Notes on crystals of space group Cm: band gap, effective hole mass and effective electron mass

Each row is one of 8 crystals of space group Cm. The columns hold the band gap, effective hole mass and effective electron mass. We calculated them in SIESTA 5.4.2 with PBE.

```
crystal	band gap (eV)	hole mass (mₑ)	electron mass (mₑ)
Al8AsP7	1.48	0.32	0.317
Mg2SeS	2.81	0.71	0.226
MgZn5O6	1.23	0.62	0.195
Al2In3BN6	0.95	0.33	0.161
Zn6TeS5	0.97	0.33	0.159
Al4GaIn2As6P	0.97	0.16	0.070
Zn3Cd5Te8	0.68	0.17	0.059
AlGa7As8	0.38	0.06	0.023
```

- Of all crystals here, Mg2SeS has the largest effective hole mass: 0.71 mₑ. AlGa7As8 has the smallest effective hole mass: 0.06 mₑ.
- In most cases a larger effective electron mass goes with a larger effective hole mass.
- Compare Al8AsP7 with MgZn5O6. The effective electron mass is 0.317 mₑ for Al8AsP7 and 0.195 mₑ for MgZn5O6. By the tendency, you would expect the opposite of what we find: the effective hole mass of Al8AsP7 is smaller, 0.32 mₑ against 0.62 mₑ.
- The mean effective hole mass is 0.18 mₑ for the 3 crystals that contain arsenic. It is 0.43 mₑ for all the others.